Calculated work function and density of states near the Fermi level of films that contain cobalt

This table lists the work function and density of states near the Fermi level of 7 films that contain cobalt, calculated with PBEsol in SIESTA.

| crystal | crystal structure | film | work function (eV) | DOS within 0.2 eV of the Fermi level (states/eV per atom) |
|---|---|---|---|---|
| AlCo(110) | CsCl type | 12.0 Å | 4.787 | 0.5 |
| ZrCoBC(100) | – | 10 Å, Co at the surface | 4.136 | 0.5 |
| Co5Pd2(110) | – | 9 Å, Pd at the surface | 4.569 | 1.1 |
| CoNiAs2(11-20) | P-3m1 | 9.0 Å | 4.974 | 0.6 |
| CoSn(10-10) | P6/mmm | 10.5 Å | 4.087 | 0.9 |
| Co2Si(001) | Pnma | 13.9 Å | 4.506 | 1.0 |
| CaCo2Si2(100) | I4/mmm | 7.7 Å | 3.831 | 0.6 |

For this set, the density of states near the Fermi level and the work function look largely unrelated. CoNiAs2(11-20) comes out on top for work function with 4.974 eV, while CaCo2Si2(100) sits at the bottom with 3.831 eV.